Layer spacing, band gap, mean nearest-neighbour distance and interlayer binding energy of sheets that contain gallium

The following table contains layer spacing, band gap, mean nearest-neighbour distance and interlayer binding energy for 13 sheets that contain gallium. The values were calculated with GPAW at the PBE+D3(BJ) level.

| crystal | form | layer spacing (Å) | band gap (eV) | mean nearest-neighbour distance (Å) | binding energy of the two layers (J/m²) |
|---|---|---|---|---|---|
| GaCBr | parallel, Br over Ga | 10.1981 | 0.000 | 2.075 | 0.2852 |
| GaS | turned 180°, S over S | 8.3447 | 2.240 | 2.356 | 0.1874 |
| Ga2SeS | turned 180°, S over Ga | 7.8882 | 1.704 | 2.419 | 0.2839 |
| GaInS2 | turned 180°, S over In | 7.9525 | 1.496 | 2.446 | 0.2808 |
| GaSe | parallel, Se over Ga | 7.9648 | 1.502 | 2.468 | 0.2933 |
| GaInSeS | turned 180°, Se over In | 8.0690 | 1.281 | 2.508 | 0.2873 |
| Ga2TeSe | parallel, Se over a hollow | 8.1272 | 0.938 | 2.518 | 0.2970 |
| GaTe | turned 180°, Te over a hollow | 8.2311 | 0.880 | 2.565 | 0.3095 |
| GaInSe2 | turned 180°, Se over a hollow | 8.1184 | 1.033 | 2.572 | 0.2997 |
| GaSbSe2S | parallel, Se over Se | 9.0692 | 0.496 | 2.626 | 0.3571 |
| GaInTeSe | parallel, Se over Ga | 8.3075 | 1.063 | 2.643 | 0.3047 |
| GaTlTeSe | parallel, Te over a hollow | 8.2429 | 0.000 | 2.657 | 0.3374 |
| GaInTe2 | parallel, Te over Te | 9.3932 | 1.119 | 2.690 | 0.1830 |

The 5 crystals that contain sulfur have a mean band gap of 1.443 eV, the others one of 0.817 eV. The interlayer binding energy is mostly lower where the band gap is larger. Against this trend, the interlayer binding energy of GaInTeSe (0.3047 J/m²) is higher than that of GaCBr (0.2852 J/m²), even though the band gap of GaInTeSe (1.063 eV) is larger than that of GaCBr (0.000 eV). Ga2SeS and GaInTe2 also depart from the tendency. Although a larger band gap is found for Ga2SeS (1.704 eV against 1.119 eV), its interlayer binding energy is higher, with 0.2839 J/m² against 0.1830 J/m² for GaInTe2.